Table of mean nearest-neighbour distance and band gap for crystals of space group R-3 that contain chlorine

Calculations with PBEsol in VASP give the mean nearest-neighbour distance and band gap of 10 crystals of space group R-3 that contain chlorine. The table collects the results.

| crystal | mean nearest-neighbour distance (Å) | band gap (eV) |
|---|---|---|
| LiBiCl6 | 2.52 | 0.727 |
| IClO | 2.11 | 1.028 |
| SeICl | 2.59 | 1.042 |
| LiAsCl6 | 2.31 | 1.204 |
| SICl | 2.51 | 1.322 |
| CdPtCl6 | 2.36 | 1.377 |
| TiZnCl6 | 2.35 | 1.726 |
| LiMnCl3 | 2.47 | 1.912 |
| NaMnCl3 | 2.53 | 2.037 |
| LiNbCl6 | 2.38 | 2.069 |

In this table, the mean nearest-neighbour distance and the band gap show no clear relation. The band gap spans a range from 0.727 eV for LiBiCl6 to 2.069 eV for LiNbCl6.